This table gives the surface energy and mean nearest-neighbour distance of 9 films that contain gallium, as obtained from PET-OMAD-S+D3(BJ) calculations carried out in UPET 0.3.1.

\begin{tabular}{lrrrr}
\hline
crystal & crystal structure & film & surface energy (J/m²) & mean nearest-neighbour distance (Å) \\
\hline
Al2GaP3(11-20) & P3m1 & 3.9 Å & 1.1 & 2.29 \\
GaInN2(11-20) & P3m1 & 5.1 Å & 1.8 & 1.94 \\
Ga5As3P2(100) & Imm2 & 7.9 Å & 1.0 & 2.36 \\
GaAlN2(11-20) & P3m1 & 6.3 Å & 2.5 & 1.84 \\
Al2Ga3P5(11-20) & R3m & 7.7 Å & 1.2 & 2.32 \\
Al4GaSb5(100) & Imm2 & 6.5 Å & 0.8 & 2.64 \\
GaInO3(11-20) & R3c & 7.9 Å & 1.6 & 1.95 \\
Ga2InAs2P(11-20) & P3m1 & 8.1 Å & 0.9 & 2.41 \\
AlGaO3(100) & C2/m & 5.8 Å & 1.0 & 1.84 \\
\hline
\end{tabular}

At the two ends of the range in surface energy are GaAlN2(11-20), with 2.5 J/m², and Al4GaSb5(100), with 0.8 J/m². Looking down the table, one sees that the surface energy mostly runs opposite to the mean nearest-neighbour distance: crystals with a larger mean nearest-neighbour distance usually have a lower surface energy. Al2Ga3P5(11-20) is an exception to this trend: its mean nearest-neighbour distance is larger than that of AlGaO3(100) (2.32 Å against 1.84 Å), yet its surface energy is higher (1.2 J/m² against 1.0 J/m²). If the table is split into the 4 crystals that contain phosphorus and the others, the mean surface energy is 1.1 J/m² for the first group and 1.5 J/m² for the second.